The 8 crystals that contain tellurium in the table below are compared by their longitudinal speed of sound, volume per atom, Poisson's ratio and elastic constant C44, which were computed with CP2K at the PBE+D3 level.

| crystal | longitudinal speed of sound (km/s) | volume per atom (Å³) | Poisson's ratio | C44 (GPa) |
|---|---|---|---|---|
| CdTe (wurtzite) | 3.11 | 35.3 | 0.365 | 10 |
| ZnHg2Te3 (I-4m2) | 2.96 | 33.2 | 0.349 | 20 |
| GaAgTe2 (I-42d) | 3.41 | 30.7 | 0.346 | 21 |
| Hg3TeSeS (P3m1) | 2.79 | 30.2 | 0.398 | 8 |
| Cd3TeSeS (P3m1) | 3.46 | 29.5 | 0.381 | 10 |
| AlInCu2Te4 (I-4) | 3.80 | 28.9 | 0.330 | 24 |
| LiSbTe2 (R-3m) | 3.48 | 28.2 | 0.244 | 22 |
| Cd5Hg2TeS6 (R3m) | 3.57 | 27.0 | 0.381 | 11 |

In most cases, the crystals with a higher elastic constant C44 are the ones whose Poisson's ratio is lower, so the two properties tend to change in opposite directions. Cd5Hg2TeS6 does not follow this trend, however: its elastic constant C44 is higher than that of CdTe (11 GPa against 10 GPa), yet its Poisson's ratio, 0.381, is higher than the 0.365 of CdTe. If the table is split into the 3 crystals that contain sulfur and the others, the mean Poisson's ratio is 0.387 for the first group and 0.327 for the second. At 0.398, the Poisson's ratio of Hg3TeSeS is the highest in the table, whereas LiSbTe2 has the lowest Poisson's ratio, with 0.244.